## Crystals of three elements, calculated mean nearest-neighbour distance, bulk modulus, Young's modulus and maximum zone-centre phonon frequency without LO shift

The table lists the mean nearest-neighbour distance, bulk modulus, Young's modulus and maximum zone-centre phonon frequency without LO shift of 10 crystals of three elements. All values were calculated with PBE in VASP.

| crystal | structure | mean nearest-neighbour distance (Å) | bulk modulus (GPa) | Young's modulus (GPa) | max. phonon at Γ, no LO shift (cm⁻¹) |
|---|---|---|---|---|---|
| SnSiO4 | I4_1/amd | 1.72 | 186 | 218.82 | 954.11 |
| TaNb3Sb4 | Pmm2 | 2.80 | 128 | 153.32 | 228.61 |
| TiSiO4 | Pmma | 1.69 | 112 | 73.33 | 1127.68 |
| LiMg2Pt | Heusler | 2.78 | 72 | 89.65 | 355.70 |
| Al4As3P | P3m1 | 2.44 | 71 | 101.42 | 420.77 |
| Ga3As2P | P3m1 | 2.43 | 65 | 107.55 | 341.50 |
| Al4SbAs3 | Pmm2 | 2.51 | 62 | 91.45 | 362.44 |
| InAlSb2 | P3m1 | 2.74 | 42 | 58.55 | 295.97 |
| Cd4HgTe5 | Imm2 | 2.87 | 34 | 35.04 | 143.31 |
| Ga2CdTe4 | I-4 | 2.70 | 25 | 38.09 | 201.64 |

The mean nearest-neighbour distance is largest for Cd4HgTe5 and smallest for TiSiO4. The two values are 2.87 Å and 1.69 Å. In most cases, where the maximum zone-centre phonon frequency without LO shift is higher, the mean nearest-neighbour distance is smaller. LiMg2Pt goes against this. Its maximum zone-centre phonon frequency without LO shift is higher than that of Ga2CdTe4 (355.70 cm⁻¹ against 201.64 cm⁻¹). Yet its mean nearest-neighbour distance is larger (2.78 Å against 2.70 Å).